Crystals that contain aluminium and their minimum direct gaps

The following table gathers calculated minimum direct gaps for 13 crystals that contain aluminium. The calculations were performed in the unnamed plane-wave code at the HSE06 level. The crystal structures had previously been relaxed with r2SCAN. It should be borne in mind that the mean atomic mass follows from the formula rather than from the calculations.

| crystal | structure | minimum direct gap (eV) | mean atomic mass (u) |
|---|---|---|---|
| AlGaIn3Sb5 | R3m | 0.28 | 105.0 |
| AlGa3InAs5 | R3m | 0.92 | 72.6 |
| AlGaSe5 | I-4 | 2.47 | 70.2 |
| AlIn4P5 | R3m | 1.73 | 64.1 |
| Al3InBAs5 | R3m | 0.28 | 58.1 |
| AlGa2In2P5 | I-4m2 | 2.21 | 55.1 |
| AlGaAg2S4 | I-4 | 2.71 | 55.1 |
| Sr2TaAlO6 | Fm-3m | 5.23 | 47.9 |
| AlGa3InN5 | R3m | 1.94 | 42.1 |
| GaAlP2 | I-42d | 2.28 | 39.7 |
| GaAlP2 | P3m1 | 2.48 | 39.7 |
| Al2O3 | C2/m | 6.88 | 20.4 |
| AlBN2 | R3m | 5.37 | 16.5 |

There is a general tendency for the mean atomic mass to be lower in those crystals whose minimum direct gap is larger. The tendency does not hold for AlGaSe5 and AlGa3InN5. Although the minimum direct gap of AlGaSe5 is larger (2.47 eV as against 1.94 eV), its mean atomic mass of 70.2 u is higher than the 42.1 u of AlGa3InN5. For the other crystals the mean minimum direct gap is 3.92 eV, while for the 6 that contain indium it is 1.23 eV.